Here we look at 15 crystals that contain silicon. Their minimum direct gap and formation energy were calculated in GPAW 26.7.0 with PBE, and the table below shows the results. The mean atomic mass is included for comparison. It follows from the formula rather than from any calculation.

```
crystal                    minimum direct gap (eV)  mean atomic mass (u)  formation energy (eV/atom)
SiGe3 (P-4m2)                                0.406                 61.49                        0.02
SiS2 (I-42d)                                 3.273                 30.74                       -0.63
Si5C3 (C2/c)                                 0.422                 22.06                        0.15
SnSiO3 (cubic perovskite)                    2.174                 38.96                       -1.66
TiSiO4 (I4_1md)                              1.607                 23.32                       -2.69
Ca3SiO5 (R3m)                                3.318                 25.37                       -2.95
SiGe3 (C2/m)                                 0.464                 61.49                        0.01
Ti3Si3N8 (P-6)                               2.124                 24.28                       -1.07
Si5Ge7 (P3)                                  0.156                 54.07                        0.04
Cr2MoSi6 (C222)                              0.419                 40.94                       -0.36
Si3GeC2 (C222_1)                             0.332                 30.15                        0.19
TiSiN2O (Cm)                                 2.064                 23.99                       -1.64
Si5SnC6 (Pm)                                 1.188                 27.60                       -0.01
Si4GePbN8 (F-43m)                            1.839                 36.02                       -0.34
Si5Sn3 (C2/c)                                0.576                 62.07                        0.10
```

As a rule, though not without exceptions, the crystals whose formation energy is higher are those whose minimum direct gap is smaller. You can see an exception in SiS2 and TiSiO4: SiS2 has the higher formation energy of the two, -0.63 eV/atom compared with -2.69 eV/atom, and still its minimum direct gap (3.273 eV) is larger than that of TiSiO4 (1.607 eV). A further exception is Si5Sn3. Its formation energy of 0.10 eV/atom is higher than that of Cr2MoSi6, which has -0.36 eV/atom, but its minimum direct gap is larger, at 0.576 eV compared with 0.419 eV.